The table lists the volume per atom and density of 15 crystals that contain lead, calculated with PET-OMAD-S+D3(BJ) in UPET 0.3.1. The mean atomic mass requires no calculation beyond the formula.

| crystal | structure | volume per atom (Å³) | mean atomic mass (u) | density (g/cm³) |
|---|---|---|---|---|
| Si5PbN8 | Pm | 11.165 | 32.8 | 4.88 |
| BaTi2PbO6 | Amm2 | 12.204 | 53.6 | 7.30 |
| BaTi2PbO6 | Fm-3m | 12.056 | 53.6 | 7.39 |
| PbTiO3 | cubic perovskite | 11.806 | 60.6 | 8.53 |
| NbAlPb2O6 | P4/mmm | 11.915 | 63.0 | 8.78 |
| ScNbPb2O6 | Amm2 | 13.346 | 64.8 | 8.07 |
| PbZrO3 | P4mm | 14.079 | 69.3 | 8.17 |
| ZrSnPb2O6 | Amm2 | 13.753 | 72.0 | 8.70 |
| PbO2 | Pbcn | 13.467 | 79.7 | 9.83 |
| Cs2SnPbCl6 | P4/m | 32.392 | 80.4 | 4.12 |
| CsRbPb2Cl6 | P4/mmm | 34.133 | 84.5 | 4.11 |
| Cs2Pb2Br3Cl3 | Fmmm | 36.512 | 102.6 | 4.67 |
| SrPbPI | Pmm2 | 41.331 | 113.2 | 4.55 |
| CsPbBr3 | cubic perovskite | 38.886 | 116.0 | 4.95 |
| SrPbAsI | Pmm2 | 43.149 | 124.2 | 4.78 |

Range of the volume per atom: from 11.165 Å³ for Si5PbN8 to 43.149 Å³ for SrPbAsI. In most cases, the volume per atom is larger where the mean atomic mass is higher. NbAlPb2O6 has a higher mean atomic mass than BaTi2PbO6 (Amm2) (63.0 u against 53.6 u). Its volume per atom is nevertheless smaller: 11.915 Å³ against 12.204 Å³.